Calculated longitudinal speed of sound and mean nearest-neighbour distance for crystals of space group P1

The table lists longitudinal speed of sound and mean nearest-neighbour distance for 11 crystals of space group P1. All values were calculated with MACE-MPA-0 in MACE.

| crystal | longitudinal speed of sound (km/s) | mean nearest-neighbour distance (Å) |
|---|---|---|
| Rb3KSn2I12 | 1.7 | 3.100 |
| ZrHf3O8 | 6.1 | 2.082 |
| Mg2WMoH4O10 | 5.0 | 1.557 |
| Si3GeN4O2 | 8.2 | 1.691 |
| Zn4Si3GeN8 | 8.0 | 1.841 |
| ScAl3Ga4O12 | 7.6 | 1.850 |
| MgZnCd2TeSe3 | 3.6 | 2.587 |
| Co2Ni2SiGe3 | 5.6 | 2.326 |
| HfSnSe2S2 | 3.4 | 2.611 |
| NaAg3Ge2S6 | 3.7 | 2.349 |
| Y4Sc2AlInN8 | 7.1 | 2.183 |

Mean nearest-neighbour distance and longitudinal speed of sound run in opposite directions, as a rule. A larger mean nearest-neighbour distance mostly comes with a lower longitudinal speed of sound. One exception is ScAl3Ga4O12. Its mean nearest-neighbour distance is larger than that of Mg2WMoH4O10, 1.850 Å against 1.557 Å. Yet its longitudinal speed of sound is higher, 7.6 km/s against 5.0 km/s. The mean nearest-neighbour distance of Rb3KSn2I12 is the largest here, at 3.100 Å. That of Mg2WMoH4O10 is the smallest, at 1.557 Å.